## Degree of spin polarisation near the Fermi level and density of crystals that contain manganese

The data set covers 9 crystals that contain manganese. For each of them the table gives the degree of spin polarisation near the Fermi level and density, calculated with PBEsol in VASP.

```
crystal             degree of spin polarisation (%)  density (g/cm³)
La2HfMnO6 (P4/mmm)                             51.1            8.018
Mn3Ga (Cu3Au type)                             48.0            8.477
Mn2Cu3 (I4/mmm)                                42.0            8.128
Mn2FeNi5 (Pmmm)                                22.2            8.835
Mn4AlGaC2 (P-6m2)                              19.8            6.650
MnAlNi6 (P4/mmm)                               16.8            8.327
Mn3Fe3Ge2 (P-6m2)                              12.5            8.687
Mn6NiIr (P4/mmm)                                3.8           11.129
MnAgPtGe (F-43m)                                0.4           11.700
```

I find the highest degree of spin polarisation near the Fermi level for La2HfMnO6 (51.1 %) and the lowest degree of spin polarisation near the Fermi level for MnAgPtGe (0.4 %). The degree of spin polarisation near the Fermi level and the density tend to run against each other: where the degree of spin polarisation near the Fermi level is higher, the density is mostly lower. Against this tendency, the density of Mn3Ga (8.477 g/cm³) is higher than that of Mn4AlGaC2 (6.650 g/cm³), although Mn3Ga has a higher degree of spin polarisation near the Fermi level (48.0 % against 19.8 %). Whether each of these crystals can be made is not something these calculations can tell. A few exist only on paper.